Table of lattice parameter a and formation energy, calculated with PBEsol+D3 in GPAW, covering 8 crystals of space group I-4m2. Mean atomic masses were taken from the formulae and are not outputs of the runs.

```
crystal      a (Å)  mean atomic mass (u)  formation energy (eV/atom)
Mg3Te2Se    4.4150                    68                       -0.93
Zn3Te2Se    4.1646                    88                       -0.44
Ga3SbAs2    4.1091                    80                       -0.22
AlIn2Sb2As  4.3852                    96                       -0.12
AlIn2Sb2P   4.3359                    89                       -0.11
Ga3As2P     3.9566                    65                       -0.33
GaB2PN2     2.9736                    25                       -0.40
Cd3Te2Se    4.4579                   112                       -0.39
```

Where the mean atomic mass is higher, the lattice parameter a tends to be larger as well. Against the trend, Zn3Te2Se has a lattice parameter a of 4.1646 Å, smaller than the 4.4150 Å of Mg3Te2Se, even though its mean atomic mass of 88 u is higher than the 68 u of Mg3Te2Se. Taking only the 3 crystals that contain gallium gives a mean lattice parameter a of 3.6798 Å. All other entries give 4.3517 Å. Calculations of this kind say nothing about whether each crystal can actually be made, and some of them are known only on paper.